**Calculated gap between filled and empty levels and maximum atomic spin moment for point defects in crystals that contain silicon**

Calculations with PBEsol in GPAW give the gap between filled and empty levels and maximum atomic spin moment of the 6 point defects in crystals that contain silicon shown in the table.

| crystal | crystal structure | defect | gap between filled and empty levels (eV) | max. spin moment of an atom (μB) |
|---|---|---|---|---|
| SiGeN2O | Cm | 8.33% S | 0.000 | 0.1 |
| CdSi2SnO7 | C2 | In-doped, cell of 33 atoms | 0.000 | 0.1 |
| Si3Ge3N8 | Pm | 6.25% Se | 0.000 | 0.1 |
| SiO2 | I-4m2 | 10% Bi | 0.587 | 0.2 |
| Zr2SiGeO8 | P-4m2 | Sb-doped, cell of 24 atoms | 0.626 | 0.2 |
| HfSi3O8 | C2 | N-doped, cell of 24 atoms | 0.542 | 0.3 |

A larger maximum atomic spin moment mostly goes with a larger gap between filled and empty levels in this table. An exception: N-doped HfSi3O8 has a larger maximum atomic spin moment than Sb-doped Zr2SiGeO8 (0.3 μB and 0.2 μB), but the gap between filled and empty levels of N-doped HfSi3O8, 0.542 eV, is smaller than that of Sb-doped Zr2SiGeO8, 0.626 eV.